Calculated mean nearest-neighbour distance and density for 9 crystals that contain tantalum. Method PBEsol, program VASP. The mean atomic mass column comes from the formula, not from the calculations.

```
crystal    structure  mean atomic mass (u)  mean nearest-neighbour distance (Å)  density (g/cm³)
K2TaNbS6          Pm                 54.44                                2.500             3.98
LaTaO4          C2/m                 63.98                                1.999             6.44
NdYTa2O8          P2                 60.25                                1.987             7.99
Ba2TaBiO6     P2_1/c                 76.06                                2.182             8.21
TaCrN2          P3m1                 65.24                                1.910             9.49
TaSN          P4/nmm                 75.67                                2.265             9.98
TaNb2N3       P2_1/m                 68.13                                2.176            10.77
Ta2AlN3          P-6                 71.82                                2.061            11.11
Ta3Ni2Si       Fd-3m                114.72                                2.520            13.49
```

Range of density: from 3.98 g/cm³ for K2TaNbS6 to 13.49 g/cm³ for Ta3Ni2Si. Crystals with a higher density mostly have a higher mean atomic mass as well. Counterexample: density of TaNb2N3 is higher than that of Ba2TaBiO6 (10.77 g/cm³, 8.21 g/cm³), yet the mean atomic mass of TaNb2N3 is lower (68.13 u, 76.06 u). Density of Ba2TaBiO6 is below that of TaNb2N3 while its atoms are heavier. Explanation: more volume per atom, 15.39 Å³ for Ba2TaBiO6 and 10.51 Å³ for TaNb2N3. Caveat: some of these crystals exist only on paper, and calculations of this kind do not show which of them can be made.